## Results: density, volume per atom, elastic constant C12 and elastic constant C11 of elemental crystals

The table below lists the density, volume per atom, elastic constant C12 and elastic constant C11 of 6 elemental crystals, as calculated with PBEsol+SOC in VASP 6.6.1.

<table>
<tr><th>crystal</th><th>structure</th><th>density (g/cm³)</th><th>volume per atom (Å³)</th><th>C12 (GPa)</th><th>C11 (GPa)</th></tr>
<tr><td>Pb</td><td>fcc</td><td>11.45</td><td>30.1</td><td>42.3</td><td>53.06</td></tr>
<tr><td>Ag</td><td>bcc</td><td>10.70</td><td>16.7</td><td>118.6</td><td>109.30</td></tr>
<tr><td>Mg</td><td>bcc</td><td>1.80</td><td>22.4</td><td>37.7</td><td>36.73</td></tr>
<tr><td>Na</td><td>bcc</td><td>1.05</td><td>36.3</td><td>7.5</td><td>8.89</td></tr>
<tr><td>Li</td><td>fcc</td><td>0.57</td><td>20.1</td><td>12.7</td><td>16.33</td></tr>
<tr><td>Li</td><td>bcc</td><td>0.56</td><td>20.5</td><td>13.0</td><td>14.66</td></tr>
</table>

The elastic constants C11 roughly follow the elastic constants C12, with the higher elastic constants C11 found mostly among the crystals of higher elastic constant C12. Compare Li (bcc) and Li (fcc): the elastic constant C12 is higher for Li (bcc) (13.0 GPa against 12.7 GPa), whereas the elastic constant C11 of Li (bcc) is lower (14.66 GPa against 16.33 GPa). This does not follow the tendency. The elastic constants C12 range from 7.5 GPa for Na to 118.6 GPa for Ag.